The following table gathers calculated minimum direct gap, effective electron mass and effective hole mass for 11 crystals of four elements. The calculations were performed in VASP 6.6.1 at the AK13 level. The crystal structures had previously been relaxed with r2SCAN.

| crystal | structure | minimum direct gap (eV) | electron mass (mₑ) | hole mass (mₑ) |
|---|---|---|---|---|
| BeAu2SnS4 | I-4 | 0.78 | 0.214 | 0.69 |
| AlIn2Sb2P | P3m1 | 0.30 | 0.085 | 0.16 |
| In4Cu4Se7S | Imm2 | 0.52 | 0.122 | 0.32 |
| Al4Cu4Se7S | Imm2 | 1.89 | 0.282 | 0.73 |
| ScAg2BiS4 | P2/m | 1.74 | 0.282 | 0.30 |
| MgSnAsP | I2_12_12_1 | 1.99 | 0.278 | 0.44 |
| MgPbAsP | I2_12_12_1 | 0.91 | 0.163 | 0.29 |
| BeAg2SnS4 | I-4 | 1.93 | 0.418 | 1.22 |
| AlGa2As2P | Imm2 | 2.31 | 0.248 | 0.28 |
| Lu4Cu4Se7S | Imm2 | 2.12 | 0.398 | 1.46 |
| MgSiAsP | I2_12_12_1 | 2.55 | 0.513 | 0.45 |

On the whole, crystals with a larger minimum direct gap also have a larger effective electron mass, though the tendency is not without exceptions. The tendency does not hold for AlGa2As2P and BeAg2SnS4. Although the minimum direct gap of AlGa2As2P is larger (2.31 eV as against 1.93 eV), its effective electron mass of 0.248 mₑ is smaller than the 0.418 mₑ of BeAg2SnS4. The minimum direct gap is largest for MgSiAsP, with 2.55 eV, and smallest for AlIn2Sb2P, with 0.30 eV.